### Minimum direct gaps of crystals that contain bismuth

Calculated minimum direct gaps of 16 crystals that contain bismuth are given below. Method: PBE. Program: GPAW 26.7.0. Before these calculations, all structures had been relaxed with PBE+D3(BJ). Mean atomic mass: from the formula, not from the calculations.

```
crystal              mean atomic mass (u)  minimum direct gap (eV)
BiSbSe2Cl2 (P2_1/m)                 93.26                    1.486
Bi2Te3 (R-3m)                      160.15                    0.230
Bi2S3 (R-3m)                       102.83                    0.535
BiSbTe2Se (R3m)                    132.98                    0.218
Bi2Sb2Te2Se3S (Pm)                 118.57                    0.545
LiBiO2 (P4mm)                       61.98                    1.625
NbBiC2 (R3m)                        81.48                    0.949
BiSCl (Pnma)                        92.16                    1.871
ScBi2SbTe6 (Cm)                    135.03                    0.708
BiSbTeSe2 (R3m)                    123.26                    0.339
BiSbSe2I2 (P2_1/m)                 123.75                    1.365
BiSbSe2Br2 (P2_1/m)                108.08                    1.433
ScBiO3 (Pmm2)                       60.39                    1.138
Bi4TeSe4O (Cm)                     129.54                    0.317
InBiTeSe2 (R3m)                    121.87                    0.472
Bi2S3 (C2/m)                       102.83                    1.162
```

- The table shows a tendency toward a smaller minimum direct gap in crystals with a higher mean atomic mass.
- The tendency does not hold for BiSbSe2I2 and Bi2S3 (R-3m). Although the mean atomic mass of BiSbSe2I2 (123.75 u) is higher than that of Bi2S3 (R-3m) (102.83 u), its minimum direct gap (1.365 eV) is larger than that of Bi2S3 (R-3m) (0.535 eV).
- The same departure occurs for BiSbSe2Cl2 relative to ScBiO3: with mean atomic mass at 93.26 u against 60.39 u, the minimum direct gap of BiSbSe2Cl2 is larger, at 1.486 eV against 1.138 eV.
- Minimum direct gap ranges from 0.218 eV for BiSbTe2Se to 1.871 eV for BiSCl.
- Minimum direct gap decreases at every step down the group in the series BiSbSe2Cl2 1.486 eV, BiSbSe2Br2 1.433 eV, BiSbSe2I2 1.365 eV.

These calculations do not show whether all of these crystals can be made. Some exist only on paper.